We calculated the minimum direct gap and mean nearest-neighbour distance of 9 sheets that contain tin with PBE+D3. The calculations were run in CP2K 2026.2, and the results are collected in the table below.

```
crystal          form  minimum direct gap (eV)  mean nearest-neighbour distance (Å)
ZnSnO2   single layer                      3.3                                 2.09
ZnSn2O3  single layer                      2.4                                 2.12
ZnSn3O4  single layer                      2.7                                 2.13
CdSnO2   single layer                      2.6                                 2.24
BaSnF4   single layer                      4.5                                 2.37
SnS2     single layer                      1.8                                 2.61
ZnSnBr6      3 layers                      1.7                                 2.65
Sn2Se3S      2 layers                      0.9                                 2.70
SnSe2        2 layers                      0.9                                 2.76
```

As a rule, crystals with a larger minimum direct gap have a smaller mean nearest-neighbour distance, though the tendency is not strict. One exception is BaSnF4. Its minimum direct gap is larger than that of ZnSn2O3 (4.5 eV against 2.4 eV), yet its mean nearest-neighbour distance is larger (2.37 Å against 2.12 Å).